We calculated the refractive index at 193 nm, extinction coefficient at 589 nm, band gap and reflectance at 589 nm of 7 crystals that contain oxygen with PBEsol as implemented in Elk, and the table that follows reports the values obtained. Before these calculations, the crystal structures had been relaxed with r2SCAN.

\begin{tabular}{lrrrrr}
\hline
crystal & structure & refractive index at 193 nm & extinction coefficient at 589 nm & band gap (eV) & reflectance at 589 nm (\%) \\
\hline
Ca3SnO & Pm-3m & 1.0 & 1.9 & 0.0 & 42 \\
Ca6SiSnO2 & P4/mmm & 1.1 & 1.8 & 0.0 & 42 \\
PbO2 & rutile & 2.1 & 0.6 & 0.0 & 21 \\
NbPbO3 & cubic perovskite & 2.4 & 0.5 & 0.0 & 9 \\
PbTiO3 & cubic perovskite & 2.4 & 0.0 & 1.6 & 30 \\
La2AlInO6 & R-3 & 2.6 & 0.0 & 4.1 & 16 \\
La2ScAlO6 & R-3 & 2.6 & 0.0 & 4.3 & 16 \\
\hline
\end{tabular}

A general tendency emerges from the data, in that a lower extinction coefficient at 589 nm is usually found in crystals with a higher refractive index at 193 nm.

Band gaps calculated with PBEsol are usually smaller than measured ones.